## Films that contain platinum: maximum atomic spin moment, density of states near the Fermi level and work function

The table below gives calculated values of the maximum atomic spin moment, density of states near the Fermi level and work function for 9 films that contain platinum. All calculations used r2SCAN as implemented in the unnamed plane-wave code. Prior to these calculations, all structures were relaxed with PBEsol.

```
crystal,crystal structure,film,max. spin moment of an atom (μB),DOS within 0.2 eV of the Fermi level (states/eV per atom),work function (eV)
Mn2PtIr(001),C2/m,4.3 Å,3.840,0.844,4.63
Mn2PtRuP2(100),Pmn2_1,7.3 Å,3.555,0.557,4.82
Fe3Pt(111),Cu3Au type,10.6 Å,3.140,0.996,5.00
FeCo2Pt(110),Pmmm,4.2 Å,3.107,0.795,5.00
CoCuPt2(110),Pmmm,6.5 Å,2.258,0.645,5.11
Co2Ni2Pt(11-20),R3m,3.9 Å,2.152,0.847,4.65
Ni2Pt(001),Immm,11.6 Å,1.079,1.185,4.37
Ni5Pd3Pt2(110),–,"9 Å, Pt at the surface",1.056,1.135,5.31
Ni6Pt(11-20),R-3m,3.8 Å,0.969,1.191,4.59
```

There is a clear tendency for the maximum atomic spin moment to be smaller in crystals whose density of states near the Fermi level is higher. One departure from this trend involves Mn2PtIr(001) and CoCuPt2(110): although the density of states near the Fermi level of Mn2PtIr(001) is higher (0.844 states/eV per atom versus 0.645 states/eV per atom), its maximum atomic spin moment, 3.840 μB, is larger than that of CoCuPt2(110), 2.258 μB. For Mn2PtIr(001) and Co2Ni2Pt(11-20), the density of states near the Fermi level is nearly identical (0.844 states/eV per atom, 0.847 states/eV per atom), while the maximum atomic spin moment differs clearly (3.840 μB, 2.152 μB). Mn2PtIr(001) shows the largest maximum atomic spin moment in the set, 3.840 μB, and Ni6Pt(11-20) the smallest, 0.969 μB. A mean maximum atomic spin moment of 1.314 μB is found for the 4 crystals that contain nickel, and one of 3.180 μB for all others.